## Crystals that contain sulfur: minimum direct gaps

The minimum direct gaps shown here were obtained from HSE06@PBE calculations in GPAW 26.7.0 for 9 crystals that contain sulfur. All crystals had first been relaxed with r2SCAN+rVV10, and these structures were then used for the calculations. The column with the mean atomic mass was added from the formulas and was not an output of the calculations.

| crystal | structure | mean atomic mass (u) | minimum direct gap (eV) |
|---|---|---|---|
| GeSnS3 | P2_1/c | 57.5 | 2.370 |
| Ge2SeS | Pm | 64.1 | 1.568 |
| BePbS2 | P3m1 | 70.1 | 1.599 |
| MgPbS2 | P3m1 | 73.9 | 2.255 |
| SnSeS | P6_3mc | 76.6 | 1.732 |
| HfPt2SnS8 | P2/m | 78.7 | 1.955 |
| Sn2SeS | Pmc2_1 | 87.1 | 1.377 |
| Mo4Te4Se3S | Cm | 96.9 | 1.365 |
| Mo4Te4Se3S | Pm | 96.9 | 1.404 |

When the crystals were compared, those with a higher mean atomic mass mostly had a smaller minimum direct gap. The trend was broken by HfPt2SnS8 and Ge2SeS: although the mean atomic mass of HfPt2SnS8 (78.7 u) was higher than that of Ge2SeS (64.1 u), its minimum direct gap (1.955 eV) was larger than that of Ge2SeS (1.568 eV). GeSnS3 came out with the largest minimum direct gap, 2.370 eV, and Mo4Te4Se3S (Cm) with the smallest minimum direct gap, 1.365 eV.

Calculations like these said nothing about whether the crystals can all be made. Some of them have never been more than paper structures.